## Calculated maximum gap near the Fermi level and maximum shift of a host atom of point defects in crystals that contain silicon

The table below lists the maximum gap near the Fermi level and maximum shift of a host atom of 18 point defects in crystals that contain silicon, all calculated with r2SCAN in the unnamed code.

| crystal | crystal structure | defect | max. gap near the Fermi level (eV) | max. shift of a host atom (Å) |
|---|---|---|---|---|
| SiGe | R-3m | Si-on-Ge antisite, cell of 64 atoms | 0.65 | 0.036 |
| Si3GeO8 | Cmmm | Si-on-Ge antisite, cell of 48 atoms | 5.00 | 0.075 |
| SiGe3O8 | C2/m | Ge-on-Si antisite, cell of 48 atoms | 3.19 | 0.082 |
| SiC | wurtzite | Li interstitial, −0.75% biaxial strain in the (0001) plane, cell of 49 atoms | 2.54 | 0.103 |
| ZnAl6SiN8 | Pm | N vacancy (site 5 of 6), cell of 31 atoms | 2.22 | 0.105 |
| SiO2 | P4_2/mnm | H interstitial, cell of 25 atoms | 6.51 | 0.174 |
| SnSiO4 | C222_1 | Cu interstitial, cell of 25 atoms | 1.51 | 0.197 |
| ZrSiC2 | R3m | Si interstitial, cell of 65 atoms | 1.05 | 0.216 |
| InCuSiSe4 | I-4 | Cu-on-In antisite, cell of 35 atoms | 1.39 | 0.227 |
| Ge2SiN4 | Cc | Si vacancy, cell of 27 atoms | 1.54 | 0.230 |
| Si2Ge3SnN8 | Pm | Sn-on-Ge antisite (site 1 of 3), cell of 42 atoms | 2.72 | 0.251 |
| SiBiTe3 | – | Si-on-Bi antisite, sheet, cell of 30 atoms | 0.86 | 0.260 |
| TiSi2C3 | I-4m2 | C-on-Si antisite, cell of 54 atoms | 1.05 | 0.261 |
| SiGe2SnO8 | P1 | O vacancy (site 7 of 8), cell of 35 atoms | 3.64 | 0.490 |
| LuScSi2O7 | C2 | H interstitial, cell of 34 atoms | 5.36 | 0.606 |
| SiSn3C4 | P-43m | O interstitial, cell of 33 atoms | 1.46 | 0.624 |
| HfSi4C5 | I-4 | C interstitial, cell of 41 atoms | 0.77 | 0.763 |
| YScSiO5 | C2 | Y interstitial, cell of 33 atoms | 4.05 | 1.060 |

The largest maximum shift of a host atom in the table belongs to the Y interstitial in YScSiO5 (1.060 Å), the smallest to the Si-on-Ge antisite in SiGe (0.036 Å). The maximum shift of a host atom and the maximum gap near the Fermi level do not appear to be related in any clear way for these crystals.